### Calculated longitudinal speed of sound and refractive index for crystals that contain phosphorus

For 18 crystals that contain phosphorus we calculated longitudinal speed of sound and refractive index with PBEsol, using VASP, and collected the results in the table.

\begin{tabular}{lrrr}
\hline
crystal & structure & longitudinal speed of sound (km/s) & long-wavelength refractive index \\
\hline
InPO4 & P3\_121 & 2.802 & 1.73 \\
NaPTeH2O3 & Cm & 3.423 & 1.87 \\
RbAg2PS4 & I-42m & 3.888 & 2.50 \\
AlGa3P4 & P-43m & 6.436 & 3.17 \\
TaNbP2O10 & P4mm & 6.691 & 2.04 \\
ZrCoP & half-Heusler & 6.716 & 4.18 \\
Al5As2P3 & I-4m2 & 6.878 & 2.97 \\
Y2AsPO8 & I-4m2 & 6.962 & 1.87 \\
Al4AsP3 & P-4m2 & 7.229 & 2.94 \\
AsP2N5 & Cm & 7.384 & 2.38 \\
B3SbAsP & P3m1 & 7.534 & 3.22 \\
Al3P2N & Cmc2\_1 & 8.450 & 2.85 \\
ScPO4 & I4\_1/amd & 8.698 & 1.96 \\
Al3PN2 & Cmc2\_1 & 9.287 & 2.62 \\
Al6PN5 & P31m & 9.841 & 2.37 \\
B12SbP & R3m & 10.559 & 2.82 \\
SiBPN4 & R3 & 11.420 & 1.95 \\
B4PN3 & Pm & 13.840 & 2.70 \\
\hline
\end{tabular}

ZrCoP tops the table in refractive index with 4.18, while InPO4 comes last with 1.73. In this table, the longitudinal speed of sound and the refractive index are not related in any clear way.